Results for crystals that contain lithium, minimum direct gaps

Calculated minimum direct gaps are given for 13 crystals that contain lithium. The calculations were done with HSE06 in VASP. For the structures, an earlier relaxation with LDA was used. The mean atomic mass is fixed by the formula. It is not obtained from the calculations.

\begin{tabular}{lrr}
\hline
crystal & minimum direct gap (eV) & mean atomic mass (u) \\
\hline
LiBS2 (P3m1) & 2.28 & 20 \\
Li8SnO6 (P6\_3cm) & 4.25 & 18 \\
Li5AlTeN2 (P4/mmm) & 1.32 & 24 \\
LiZnP (half-Heusler) & 2.91 & 34 \\
Li2MnO3 (C2/m) & 4.27 & 19 \\
LiLaTi2O6 (Pmm2) & 3.67 & 34 \\
Li8TiO6 (P6\_3cm) & 6.12 & 13 \\
Li8GeO6 (P6\_3cm) & 5.71 & 15 \\
Cs2LiSbCl6 (P4/mmm) & 0.61 & 61 \\
RbLiPb2Cl6 (P4/mmm) & 2.36 & 72 \\
K2Li8TaNbO10 (P1) & 5.74 & 26 \\
Li8SiO6 (P6\_3cm) & 6.73 & 12 \\
Ca2LiLaTi4O12 (I4/mmm) & 3.45 & 30 \\
\hline
\end{tabular}

The minimum direct gap and the mean atomic mass tend to move in opposite directions. A larger minimum direct gap is mostly found with a lower mean atomic mass. One exception is LiLaTi2O6 compared with LiBS2: LiLaTi2O6 has the larger minimum direct gap of the two (3.67 eV against 2.28 eV), yet its mean atomic mass is higher (34 u against 20 u). Consider Li8SiO6 6.73 eV, Li8GeO6 5.71 eV, Li8SnO6 4.25 eV. One element is replaced by the next one down its group. The minimum direct gap falls every time. Of these crystals, 8 contain oxygen. Their mean minimum direct gap is 4.99 eV. For the others, it is 1.90 eV.